### Density of states near the Fermi level, volume per atom and Fermi velocity for crystals of three elements

I calculated the density of states near the Fermi level, volume per atom and Fermi velocity of 8 crystals of three elements with PBEsol, using Quantum ESPRESSO 7.5, and put the results in the table below. The average atomic mass is fixed by the formula, so it doesn't depend on the calculations.

\begin{tabular}{lrrrr}
\hline
crystal & DOS within 0.2 eV of the Fermi level (states/eV per atom) & volume per atom (Å³) & mean Fermi velocity (×10⁵ m/s) & mean atomic mass (u) \\
\hline
InAgPt2 (P4/mmm) & 0.246 & 16.29 & 5.969 & 153.21 \\
HfGaAu2 (Heusler) & 0.345 & 17.49 & 8.005 & 160.54 \\
CdSiN2 (P-6m2) & 0.429 & 12.69 & 4.220 & 42.13 \\
PdPtTe2 (R3m) & 0.494 & 22.34 & 7.959 & 139.18 \\
Al2RhIr (P3m1) & 0.697 & 14.32 & 4.493 & 87.27 \\
V2GeO (Cmmm) & 0.734 & 12.18 & 2.943 & 47.63 \\
FeCoNi2 (Cmmm) & 0.788 & 10.61 & 3.169 & 58.04 \\
CoCuW2 (P4/mmm) & 0.950 & 13.19 & 3.853 & 122.54 \\
\hline
\end{tabular}

Crystals with a larger volume per atom mostly have a higher Fermi velocity as well, though not in every case. It doesn't hold for every pair. For PdPtTe2 I get a volume per atom of 22.34 Å³ and a Fermi velocity of 7.959 ×10⁵ m/s, for HfGaAu2 a volume per atom of 17.49 Å³ and a Fermi velocity of 8.005 ×10⁵ m/s, so PdPtTe2 has the larger volume per atom but its Fermi velocity is lower. Of all the entries, PdPtTe2 comes out with the largest volume per atom (22.34 Å³), while the smallest volume per atom belongs to FeCoNi2 (10.61 Å³).